The refractive index and birefringence shown here for 10 crystals that contain tin are calculated values. VASP 6.6.1 was used, with PBEsol as the method.

```json
[
  {"crystal": "Si4SnC5 (P3m1)", "long-wavelength refractive index": 2.77, "birefringence, extraordinary less ordinary index": 0.1040},
  {"crystal": "SnO2 (P6_222)", "long-wavelength refractive index": 1.75, "birefringence, extraordinary less ordinary index": 0.0217},
  {"crystal": "KBaNbSnO6 (F-43m)", "long-wavelength refractive index": 2.21, "birefringence, extraordinary less ordinary index": 0.0000},
  {"crystal": "TiSnO4 (F-43m)", "long-wavelength refractive index": 1.61, "birefringence, extraordinary less ordinary index": 0.0000},
  {"crystal": "Mg2SnO4 (spinel)", "long-wavelength refractive index": 1.97, "birefringence, extraordinary less ordinary index": 0.0000},
  {"crystal": "SnPbO3 (R3m)", "long-wavelength refractive index": 2.40, "birefringence, extraordinary less ordinary index": -0.0342},
  {"crystal": "MgZnSn2O6 (R3)", "long-wavelength refractive index": 2.07, "birefringence, extraordinary less ordinary index": -0.0788},
  {"crystal": "MgZnGeSnO6 (R3)", "long-wavelength refractive index": 2.04, "birefringence, extraordinary less ordinary index": -0.0839},
  {"crystal": "Mg2SiSnO6 (R3)", "long-wavelength refractive index": 1.89, "birefringence, extraordinary less ordinary index": -0.1073},
  {"crystal": "ZrTiSnPbO6 (R3m)", "long-wavelength refractive index": 2.65, "birefringence, extraordinary less ordinary index": -0.1508}
]
```

Among the listed crystals, the refractive index is highest for Si4SnC5, at 2.77, and lowest for TiSnO4, at 1.61. No clear relation between refractive index and birefringence is seen in this table.